Table of single layers with computed effective hole mass, electron affinity and band gap

We computed effective hole mass, electron affinity and band gap with PBE+D3(BJ) in Quantum ESPRESSO for 8 single layers, and the table gives the results.

```
crystal       hole mass (mₑ)  electron affinity (eV)  band gap (eV)
HgPbTe2                  0.1                     4.7            0.5
Bi2Sb4Te3Se6             1.0                     4.6            0.9
Bi2Te3                   0.6                     4.3            1.1
AuI                      0.4                     3.2            1.7
InBrO                    1.3                     4.8            2.4
Mg4H2O5                  0.8                     1.0            2.6
MgH2O2                   1.1                     1.3            3.3
SrH4O3                   1.2                     1.4            4.4
```

At one end of the effective hole mass range we find InBrO with 1.3 mₑ, and at the other end HgPbTe2 with 0.1 mₑ. As a rule, crystals with a larger band gap here also have a larger effective hole mass, though not every pair follows it.

The tendency does not hold for AuI and Bi2Sb4Te3Se6. The band gap is 1.7 eV for AuI and 0.9 eV for Bi2Sb4Te3Se6, while the effective hole mass is 0.4 mₑ and 1.0 mₑ respectively, so the effective hole mass of AuI is smaller. A mean effective hole mass of 1.1 mₑ holds for the 4 crystals that contain oxygen, while the rest average 0.5 mₑ.